## Computed density of states near the Fermi level and maximum atomic spin moment for films that contain cobalt

The table lists the density of states near the Fermi level and maximum atomic spin moment of 7 films that contain cobalt, all calculated with PW91 in GPAW 26.7.0. Relaxation of the crystal structures had been done beforehand with PBE.

```
crystal          crystal structure                     film  DOS within 0.2 eV of the Fermi level (states/eV per atom)  max. spin moment of an atom (μB)
Co5Pt2(111)                      –  14 Å, Pt at the surface                                                        1.0                              1.83
Co2Ni2AuPt(001)                  –  13 Å, Au at the surface                                                        1.3                              1.87
CoNiPt(001)                      –  13 Å, Pt at the surface                                                        1.2                              1.93
Ti3CoO2(10-10)                   –  10 Å, Co at the surface                                                        0.4                              0.97
Co3Ir(110)                  Cmc2_1                    4.4 Å                                                        1.3                              1.92
FeCo(100)                     C2/m                    4.2 Å                                                        1.5                              2.86
Co2Cu(100)                  I4/mmm                    3.8 Å                                                        1.2                              1.90
```

In general, a larger maximum atomic spin moment goes with a higher density of states near the Fermi level in this table. With a maximum atomic spin moment of 1.93 μB, CoNiPt(001) exceeds Co2Ni2AuPt(001) (1.87 μB) in this respect, yet the density of states near the Fermi level of CoNiPt(001), 1.2 states/eV per atom, is lower than that of Co2Ni2AuPt(001), 1.3 states/eV per atom. Of all entries, FeCo(100) shows the largest maximum atomic spin moment and Ti3CoO2(10-10) the smallest, with 2.86 μB and 0.97 μB respectively.